Calculated band gaps of crystals that contain carbon

The table lists the band gaps of 10 crystals that contain carbon, calculated with HSE06 in VASP. The calculations used structures relaxed at the PBE level. Unlike the other columns, the mean atomic mass follows from the chemical formula rather than from calculation.

| crystal | mean atomic mass (u) | band gap (eV) |
|---|---|---|
| SrLi4TeC (R3m) | 36 | 0.45 |
| Li3SnC2 (Imm2) | 27 | 0.78 |
| ZrSi5C6 (P3m1) | 25 | 1.31 |
| TiSiC2 (R3m) | 25 | 2.07 |
| TiSi2C3 (P3m1) | 23 | 1.58 |
| Si5C3 (P-43m) | 22 | 0.00 |
| TiSi5C6 (P3m1) | 22 | 1.76 |
| Al4C3 (R-3m) | 21 | 2.19 |
| TiSiCO6 (P2) | 20 | 5.30 |
| Si3C5 (P-43m) | 18 | 2.30 |

TiSiCO6 has the largest band gap in the table (5.30 eV), and Si5C3 has the smallest band gap (0.00 eV). A larger band gap is mostly accompanied by a lower mean atomic mass. ZrSi5C6 deviates from this trend: its band gap (1.31 eV) exceeds that of Si5C3 (0.00 eV), yet its mean atomic mass (25 u) is higher than that of Si5C3 (22 u). Averaged over the 4 crystals that contain titanium, the band gap is 2.68 eV. The other crystals average 1.17 eV.